# Calculated mean nearest-neighbour distance, band gap and density for crystals of space group P-3m1 that contain sulfur

With r2SCAN+D3(BJ)-ATM in the unnamed code, the mean nearest-neighbour distance, band gap and density were calculated for 9 crystals of space group P-3m1 that contain sulfur. The results are listed in the table.

```
crystal  mean nearest-neighbour distance (Å)  band gap (eV)  density (g/cm³)
In2SeS2                                2.477            0.0              4.5
Ga2SeS2                                2.286            0.0              4.1
Hf3SnS8                                2.551            0.1              5.5
ZrTiS4                                 2.496            0.6              3.5
HfTiS4                                 2.484            0.6              4.7
Al2SeS2                                2.262            1.0              2.9
HfSn3S8                                2.563            1.1              4.7
In2SeS                                 2.584            1.1              5.0
V2Pd3S8                                2.180            1.1              3.9
```

Of all entries, the mean nearest-neighbour distance of In2SeS is largest (2.584 Å). That of V2Pd3S8 is smallest (2.180 Å). A tendency is seen between mean nearest-neighbour distance and density. Where the mean nearest-neighbour distance is larger, the density is mostly higher too. One exception is ZrTiS4 compared with In2SeS2: ZrTiS4 has the larger mean nearest-neighbour distance of the two (2.496 Å against 2.477 Å), yet its density is lower (3.5 g/cm³ against 4.5 g/cm³).